Computed formation energy, density and minimum optical phonon frequency for a set of crystals that contain hafnium

The table below lists the formation energy, density and minimum optical phonon frequency of 17 crystals that contain hafnium, calculated with SevenNet-0 in SevenNet 0.13.0.

<table>
<tr><th>crystal</th><th>formation energy (eV/atom)</th><th>density (g/cm³)</th><th>min. optical phonon at Γ (cm⁻¹)</th></tr>
<tr><td>Hf2Nb2SiN5 (Immm)</td><td>-1.0091</td><td>9.989</td><td>-372.94</td></tr>
<tr><td>ZrHfGe2O6 (P4mm)</td><td>-2.3230</td><td>5.974</td><td>-262.56</td></tr>
<tr><td>Sr2HfTiO6 (P4/m)</td><td>-3.2860</td><td>6.288</td><td>-249.25</td></tr>
<tr><td>Sr2HfPbO6 (Fm-3m)</td><td>-2.5236</td><td>7.305</td><td>-175.48</td></tr>
<tr><td>Sr3HfPb2O9 (Cmmm)</td><td>-2.2348</td><td>7.250</td><td>-157.78</td></tr>
<tr><td>BaHf2SnO6 (I-42m)</td><td>-2.9562</td><td>8.162</td><td>-121.56</td></tr>
<tr><td>HfPbO3 (cubic perovskite)</td><td>-2.5794</td><td>10.031</td><td>-117.24</td></tr>
<tr><td>Na2Hf3Cl8 (R-3m)</td><td>-1.5056</td><td>4.761</td><td>-99.03</td></tr>
<tr><td>HfSnPb2O6 (Pmm2)</td><td>-2.0178</td><td>9.308</td><td>-55.32</td></tr>
<tr><td>Hf2SiN4 (P-3m1)</td><td>-1.0539</td><td>7.867</td><td>-26.49</td></tr>
<tr><td>HfVW (Imma)</td><td>-0.1841</td><td>13.116</td><td>38.13</td></tr>
<tr><td>ZrHfW2C4 (C2/m)</td><td>-0.5060</td><td>12.357</td><td>54.49</td></tr>
<tr><td>HfCrW (Imma)</td><td>-0.2383</td><td>13.644</td><td>64.97</td></tr>
<tr><td>Hf2Ta3C5 (C2/m)</td><td>-0.8249</td><td>13.655</td><td>76.59</td></tr>
<tr><td>ZrHfSnO6 (P3m1)</td><td>-2.7533</td><td>7.901</td><td>85.86</td></tr>
<tr><td>HfNiRuSi2 (I-4m2)</td><td>-0.7741</td><td>8.969</td><td>99.18</td></tr>
<tr><td>HfCrC2 (R-3m)</td><td>-0.4067</td><td>10.120</td><td>120.81</td></tr>
</table>

- Crystals with a higher density tend to have a higher formation energy as well, although the trend is not without exceptions.
- One departure from the trend concerns BaHf2SnO6 and Na2Hf3Cl8. With 8.162 g/cm³ against 4.761 g/cm³, BaHf2SnO6 has the higher density, but its formation energy (-2.9562 eV/atom) is lower than that of Na2Hf3Cl8 (-1.5056 eV/atom).
- The 3 crystals that contain tungsten have a mean density of 13.039 g/cm³, compared with 8.399 g/cm³ for the remaining ones.
- With density values of 10.031 g/cm³ and 10.120 g/cm³, HfPbO3 and HfCrC2 are almost indistinguishable in this respect, whereas their formation energy values, -2.5794 eV/atom and -0.4067 eV/atom, are clearly distinct.

The phonon frequencies are tabulated with imaginary values given as negative numbers. Any such value means that the structure, in this form, is not stable.